Crystals that contain silicon compared by Young's modulus, formation energy and minimum optical phonon frequency

This table covers 10 crystals that contain silicon. The Young's modulus, formation energy and minimum optical phonon frequency shown for each were calculated with PET-MAD-S 1.6, with UPET as the code.

```
crystal      structure  Young's modulus (GPa)  formation energy (eV/atom)  min. optical phonon at Γ (cm⁻¹)
Zr10AlGaSi6      P-31m                    188                      −0.794                            108.3
ZrNb3Si4            Pm                    268                      −0.742                            149.4
HfVSi2          P2_1/m                    255                      −0.592                            131.3
Ti3NbSi8            Cm                    241                      −0.529                            140.6
WMoSi4            Cmmm                    408                      −0.386                            196.2
NbW2Si5Ge         I4mm                    367                      −0.301                            109.2
HfW3Si6Ge2          Cm                    330                      −0.183                            100.3
W2SiB            P-6m2                    353                      −0.104                            156.6
Si5Sn3             R3m                     89                       0.148                             47.5
Ag2SiSn         Pmn2_1                     36                       0.284                             45.9
```

The highest Young's modulus in the table belongs to WMoSi4 (408 GPa), and the lowest to Ag2SiSn (36 GPa). On the whole, the Young's modulus goes up with the minimum optical phonon frequency: where the minimum optical phonon frequency is higher, the Young's modulus is mostly higher too. One exception is ZrNb3Si4 compared with NbW2Si5Ge: ZrNb3Si4 has the higher minimum optical phonon frequency of the two (149.4 cm⁻¹ against 109.2 cm⁻¹), yet its Young's modulus is lower (268 GPa against 367 GPa). For Zr10AlGaSi6 the minimum optical phonon frequency is 108.3 cm⁻¹ and for NbW2Si5Ge it is 109.2 cm⁻¹, which is nearly the same. The Young's moduli differ clearly, though, at 188 GPa and 367 GPa. Among the 4 crystals that contain tungsten, the mean Young's modulus comes to 364 GPa. The other crystals reach a mean of 180 GPa.